How crystals that contain arsenic compare in volume per atom and density

Using r2SCAN as implemented in VASP 6.6.1, we computed the volume per atom and density of 9 crystals that contain arsenic, and the table shows them side by side. One column stands apart: the mean atomic mass follows from the composition, not from the calculations.

| crystal | structure | volume per atom (Å³) | density (g/cm³) | mean atomic mass (u) |
|---|---|---|---|---|
| GaIn3SbAs2P | Pm | 27.82 | 5.3 | 90 |
| Ga4SbAs2P | P3m1 | 23.57 | 5.1 | 73 |
| Al2InAsP2 | I-4m2 | 22.89 | 3.7 | 51 |
| GaInAs2 | I-42d | 25.49 | 5.4 | 84 |
| Ga4SbAs3 | Pm | 24.22 | 5.4 | 78 |
| Ba2AsCl | R-3m | 36.72 | 4.4 | 96 |
| CaYAsS | P4/mmm | 24.04 | 4.1 | 59 |
| Al3In2As4P | Cm | 24.42 | 4.4 | 64 |
| AlGaIn2Sb3As | Cm | 30.37 | 5.2 | 96 |

No other crystal in the table reaches the volume per atom of Ba2AsCl, 36.72 Å³, and none falls below that of Al2InAsP2, 22.89 Å³. Where the volume per atom is larger, the mean atomic mass is usually higher too. One pair that goes against it is CaYAsS and Ga4SbAs2P. Although CaYAsS has the larger volume per atom, 24.04 Å³ compared with 23.57 Å³, its mean atomic mass of 59 u is lower than the 73 u of Ga4SbAs2P. A calculation can describe a crystal without showing that it can be made. Some of the crystals here exist only on paper.